# Calculated minimum direct gaps of crystals that contain oxygen

The following table holds calculated minimum direct gaps for 7 crystals that contain oxygen. The calculations used optB88-vdW and were run in VASP 6.6.1. The geometries come from an earlier relaxation with PBE. The mean atomic mass is not a result of the calculations but follows directly from the formula.

| crystal | structure | mean atomic mass (u) | minimum direct gap (eV) |
|---|---|---|---|
| TiO2 | fluorite | 27 | 1.7 |
| KLaTi2O6 | P4/mmm | 37 | 2.0 |
| ZrTiO4 | P-4m2 | 34 | 2.4 |
| MgGeO3 | C2/m | 29 | 2.8 |
| Y2GeSnO7 | Cm | 44 | 3.3 |
| ZrO2 | fluorite | 41 | 3.7 |
| HfO2 | fluorite | 70 | 3.8 |

No crystal here exceeds HfO2 in minimum direct gap, and none falls below TiO2. A larger minimum direct gap is, for the most part, accompanied by a higher mean atomic mass. MgGeO3 and KLaTi2O6 go against this tendency: MgGeO3 has the larger minimum direct gap of the two (2.8 eV against 2.0 eV), yet its mean atomic mass, 29 u, is lower than that of KLaTi2O6, 37 u. Taking the 3 crystals that contain titanium as a group, their mean minimum direct gap is 2.0 eV, against 3.4 eV for all others. The series TiO2 1.7 eV, ZrO2 3.7 eV, HfO2 3.8 eV replaces one element by the next one down its group, and each replacement raises the minimum direct gap.